### Table of gap between filled and empty levels and change in volume per atom: cadmium-doped crystals that contain oxygen

The following table holds 19 cadmium-doped crystals that contain oxygen together with their gap between filled and empty levels and change in volume per atom, all calculated by me with r2SCAN+rVV10 in the unnamed code.

```
crystal,crystal structure,defect,gap between filled and empty levels (eV),change in volume (%)
YAlO3,Pnma,"Cd-doped, cell of 40 atoms",0.09,4.2
ScAlGaInO6,R3,"Cd-doped, cell of 40 atoms",0.00,3.2
Ba2In2O5,Ima2,"Cd-doped, cell of 36 atoms",0.00,0.3
Mg3Zn2O5,I4/mmm,"Cd-doped, cell of 50 atoms",2.73,1.7
MgZnGeSnO6,R3,"Cd-doped, cell of 40 atoms",3.02,2.0
MoO3,P2_1/m,"Cd-doped, cell of 32 atoms",0.77,0.8
ZnAl2O4,spinel,"Cd-doped, cell of 56 atoms",0.00,2.0
LiTaO3,R3c,"Cd-doped, cell of 40 atoms",0.00,1.3
MgAl2O4,Cmcm,"Cd-doped, cell of 70 atoms",0.35,2.0
PbTiO3,P4mm,"Cd-doped, cell of 40 atoms",0.00,5.9
CaSc2O4,Cmcm,"Cd-doped, cell of 42 atoms",3.37,-0.2
SrBi2O4,C2/m,"Cd-doped, cell of 28 atoms",0.76,-0.8
Mg2GeO4,spinel,"Cd-doped, cell of 56 atoms",3.57,1.6
LaYAl2O6,R32,"Cd-doped, cell of 40 atoms",0.00,4.2
YGaO3,Pnma,"Cd-doped, cell of 40 atoms",0.05,2.7
Pt2Bi2O7,Fd-3m,"Cd-doped, cell of 44 atoms",0.00,-1.4
ScVO4,I4_1/a,"Cd-doped, cell of 24 atoms",1.43,11.2
Y2ZnNiO6,R-3,"Cd-doped, cell of 40 atoms",1.39,3.6
AlAgO2,Pna2_1,"Cd-doped, cell of 32 atoms",0.00,2.6
```

Sorting the crystals by change in volume per atom does not bring their gap between filled and empty levels into any recognisable order. Among these crystals, the change in volume per atom of Cd-doped ScVO4 is largest, at 11.2 %, while that of Cd-doped Pt2Bi2O7 is smallest, at -1.4 %.